**The work function, density of states near the Fermi level and mean nearest-neighbour distance of films that contain copper**

For 12 films that contain copper, we calculated the work function, density of states near the Fermi level and mean nearest-neighbour distance with r2SCAN, using the unnamed code. The results are collected in the table that follows.

```
crystal,crystal structure,film,work function (eV),DOS within 0.2 eV of the Fermi level (states/eV per atom),mean nearest-neighbour distance (Å)
Cu2SnTe3(010),Imm2,19.3 Å,4.557,0.08,2.5859
MgCu4P2(001),P4_2/mnm,9.3 Å,4.874,0.16,2.3111
Cu3Sb(100),–,"9 Å, Cu at the surface",4.401,0.21,2.5375
Al4In8Cu3Ag3(100),–,"10 Å, Al at the surface",4.209,0.28,2.6446
Al2NiCu(110),P4/mmm,10.2 Å,4.718,0.33,2.4658
AlNiCu(110),–,"12 Å, Al at the surface",4.851,0.42,2.4281
NiCu5(100),C2/m,18.4 Å,4.860,0.45,2.4904
YCu2(100),Imma,8.5 Å,3.671,0.59,2.5720
BaCu(10-10),P6_3/mmc,7.7 Å,2.685,0.72,2.8019
ScCu2N2Cl(11-20),P-6m2,4.8 Å,4.734,0.75,1.9772
NiCu(10-10),R-3m,5.0 Å,4.744,1.23,2.4063
Th2Cu(101),–,"9 Å, Cu at the surface",3.152,1.24,2.8907
```

Crystals with a larger mean nearest-neighbour distance tend to have a smaller work function. Compare NiCu5(100) and ScCu2N2Cl(11-20): the mean nearest-neighbour distance is larger for NiCu5(100) (2.4904 Å, against 1.9772 Å), while the work function is larger (4.860 eV, against 4.734 eV). The largest work function belongs to MgCu4P2(001) (4.874 eV), while BaCu(10-10) has the smallest (2.685 eV). If we separate the 4 crystals that contain nickel from the rest, the mean work function comes to 4.793 eV for that group and 4.035 eV for the others.